# Crystals that contain aluminium and their maximum zone-centre phonon frequency without LO shift and shear modulus

Here we compare 11 crystals that contain aluminium. For each, the table gives the maximum zone-centre phonon frequency without LO shift and shear modulus. These were calculated with PET-OMAD-S, using UPET.

```
crystal     structure  max. phonon at Γ, no LO shift (cm⁻¹)  shear modulus (GPa)
Sc4AlInSb6         Cm                                   283                  6.0
Al3Cu2Ag         P2/m                                   320                 45.8
InAlN2          I-42d                                   687                 73.8
AlSb        rock salt                                   169                 19.3
Mg2Al5           C2/m                                   296                 27.0
Al2GaInSb4         Pm                                   315                 26.5
Zr2AlWN4           Cm                                   664                105.8
TiTa2NbAl8       Imm2                                   354                 65.7
Al5AuW2        P4/mmm                                   347                 76.0
Ti2AlRu        P4/mmm                                   328                 50.3
MgAl4            C2/m                                   299                 32.4
```

- InAlN2 has the highest maximum zone-centre phonon frequency without LO shift here, 687 cm⁻¹. AlSb has the lowest, 169 cm⁻¹.
- The shear modulus and the maximum zone-centre phonon frequency without LO shift tend to go together. A higher shear modulus mostly comes with a higher maximum zone-centre phonon frequency without LO shift.
- One exception is AlSb against Sc4AlInSb6. AlSb has the higher shear modulus (19.3 GPa against 6.0 GPa). Yet its maximum zone-centre phonon frequency without LO shift is lower: 169 cm⁻¹ against 283 cm⁻¹.
- Split the table into two groups. The 3 crystals that contain antimony average 256 cm⁻¹ in maximum zone-centre phonon frequency without LO shift. The rest average 412 cm⁻¹.